**Data on films with (11-20) faces: surface energy and mean nearest-neighbour distance**

Listed here are 14 films with (11-20) faces with their surface energy and mean nearest-neighbour distance, all calculated with PET-OMAD-S using UPET 0.3.1.

| crystal | crystal structure | film | surface energy (J/m²) | mean nearest-neighbour distance (Å) |
|---|---|---|---|---|
| MgSnSeS(11-20) | R3m | 5.9 Å | 0.5 | 2.557 |
| In3AsP2(11-20) | P3m1 | 8.5 Å | 0.6 | 2.543 |
| BaAgAs(11-20) | P6_3/mmc | 6.8 Å | 0.8 | 2.794 |
| CaZrBi2(11-20) | R-3m | 8.6 Å | 0.7 | 2.940 |
| Hf2CN(11-20) | R-3m | 6.4 Å | 3.2 | 2.118 |
| Mg2GeSe3(11-20) | P-3m1 | 3.9 Å | 0.4 | 2.516 |
| LiGaSe2(11-20) | R3m | 4.1 Å | 0.2 | 2.337 |
| ZnS(11-20) | R3m | 5.8 Å | 0.5 | 2.263 |
| In2SiS(11-20) | R3m | 4.3 Å | 0.4 | 2.530 |
| Ag(11-20) | R-3m | 4.3 Å | 1.2 | 2.752 |
| GaP(11-20) | R-3m | 7.8 Å | 0.9 | 2.263 |
| ZnSiN2(11-20) | R3m | 6.2 Å | 1.2 | 1.748 |
| RbBa2PCl2(11-20) | P-6m2 | 8.9 Å | 0.4 | 3.063 |
| Zn2CdSe3(11-20) | P3m1 | 4.2 Å | 0.3 | 2.402 |

No clear pattern links the mean nearest-neighbour distance to the surface energy in these data. The surface energy ranges from 0.2 J/m² for LiGaSe2(11-20) to 3.2 J/m² for Hf2CN(11-20).